**Maximum atomic spin moment, gap between filled and empty levels and substitution energy across point defects in crystals that contain zirconium**

Let's start with the table. It has 16 point defects in crystals that contain zirconium, and the maximum atomic spin moment, gap between filled and empty levels and substitution energy for each come from calculations with PBE in VASP 6.6.1.

```
crystal    crystal structure                      defect  max. spin moment of an atom (μB)  gap between filled and empty levels (eV)  substitution energy (eV)
ZrHfO4                  P2_1  Cu-doped, cell of 24 atoms                             0.368                                      0.14                      11.4
ZrFe2PbO6                 R3  Ba-doped, cell of 40 atoms                             3.743                                      0.85                      -3.5
ZrSiC2                  P3m1   V-doped, cell of 32 atoms                             0.116                                      0.00                       0.6
ZrHfTi2O8               Imm2  Nb-doped, cell of 36 atoms                             0.234                                      0.00                       1.4
ZrMnO3                   R3c  Fe-doped, cell of 40 atoms                             4.347                                      0.36                       1.2
Zr2SiSnO8              I-4m2  Ga-doped, cell of 48 atoms                             0.091                                      0.00                       5.3
Zr2HfTiO8                 Pm  Bi-doped, cell of 48 atoms                             0.149                                      0.00                       6.3
ZrTiO4                 I-4m2  Sb-doped, cell of 30 atoms                             0.199                                      0.14                       5.9
La2Zr2O7               Fd-3m   N-doped, cell of 44 atoms                             0.441                                      0.00                       6.0
Mg4ZrN4                P-43m  Cu-doped, cell of 36 atoms                             0.164                                      0.00                       1.8
ZrHf3O8                 Pmm2   N-doped, cell of 24 atoms                             0.432                                      0.37                       5.6
ZrHf2TiO8               Pmm2   F-doped, cell of 24 atoms                             0.679                                      0.30                       0.7
ZrTiPb2O6               P4mm   N-doped, cell of 40 atoms                             0.405                                      0.00                       5.2
Zr2SiGeO8                I-4  Ta-doped, cell of 24 atoms                             0.695                                      0.34                       3.4
Ca2ZrHfS6                 R3  As-doped, cell of 30 atoms                             0.307                                      0.27                       2.6
Ba2ZrSnO6              Fm-3m   N-doped, cell of 40 atoms                             0.474                                      0.00                       5.3
```

A crystal with a larger gap between filled and empty levels here usually also has a larger maximum atomic spin moment, though it isn't a strict rule. Not every crystal fits, though. Sb-doped ZrTiO4 has a gap between filled and empty levels of 0.14 eV against 0.00 eV for N-doped La2Zr2O7, but its maximum atomic spin moment, at 0.199 μB, is smaller than the 0.441 μB of N-doped La2Zr2O7. Going by the trend, As-doped Ca2ZrHfS6 has the larger gap between filled and empty levels, 0.27 eV against 0.00 eV for N-doped Ba2ZrSnO6, so one would expect the usual ordering in maximum atomic spin moment. It does not hold here either, since 0.307 μB for As-doped Ca2ZrHfS6 is smaller than 0.474 μB for N-doped Ba2ZrSnO6. For maximum atomic spin moment, the two ends are Fe-doped ZrMnO3 at 4.347 μB and Ga-doped Zr2SiSnO8 at 0.091 μB.